This table covers 13 crystals that contain oxygen. The columns give band gaps, calculated with RPBE using VASP. All structures come from an earlier relaxation with PBE. The mean atomic mass is not a result of the calculations. It follows from the formula.

```
crystal,structure,band gap (eV),mean atomic mass (u)
TiInO3,R3c,0.000,42.14
BaSrRu2O6,I-42m,0.000,52.31
WMoO4,Cmmm,0.000,57.30
Cd2SiO4,I4/mmm,0.493,45.27
WO3,Pbca,1.435,57.96
TiWO5,I4mm,0.767,44.53
Ca2TiSnO6,Amm2,2.703,34.27
SrRu2PbO6,I-42m,0.000,59.30
Ba2ZrTiO6,Amm2,2.829,50.97
NbAlO4,C2/m,3.693,30.65
Sc2TaNbO8,Cmmm,2.270,40.98
NbAgH3O,P-1,0.000,36.63
LiNbH3O,P-1,0.000,19.81
```

Between the band gap and the mean atomic mass, this table shows no clear connection.